Calculated mean nearest-neighbour distance and density of crystals that contain cobalt

Each row of the table is one of 14 crystals that contain cobalt. The columns give the mean nearest-neighbour distance and density. All entries were obtained with PET-OMat-S in UPET 0.3.1.

```
crystal             mean nearest-neighbour distance (Å)  density (g/cm³)
CoPd (P-3m1)                                     2.5257            10.33
Co2Ru (P-3m1)                                    2.5087            10.02
Fe6CoPt (P4/mmm)                                 2.4997             9.91
Co3Rh (Cu3Au type)                               2.5608             9.78
MnCo2Ni2 (R-3m)                                  2.4803             8.89
Fe2Co3Ni3 (R-3m)                                 2.3997             8.63
TiCoNiMo (F-43m)                                 2.5632             8.37
MnFe4Co (Pm)                                     2.4393             8.25
ScNbMnCo (P4mm)                                  2.6437             7.00
Al3CoCuRu (Amm2)                                 2.5153             6.57
CsCo2As2 (I4/mmm)                                2.5837             6.02
Al3CoNi2 (Cmmm)                                  2.4825             5.98
Nb2CoNi2Si4 (P3m1)                               2.3737             5.95
Al8CoNi3 (Pm-3m)                                 2.4445             4.11
```

The mean nearest-neighbour distance and the density show no clear relation in this table. No crystal in the table exceeds the density of CoPd, which is 10.33 g/cm³. None falls below that of Al8CoNi3, which is 4.11 g/cm³. Taken together, the 3 crystals that contain aluminium average 5.55 g/cm³ in density. The remaining crystals average 8.47 g/cm³. Co2Ru and Al3CoCuRu are close in mean nearest-neighbour distance, with 2.5087 Å and 2.5153 Å. They are far apart in density, with 10.02 g/cm³ and 6.57 g/cm³.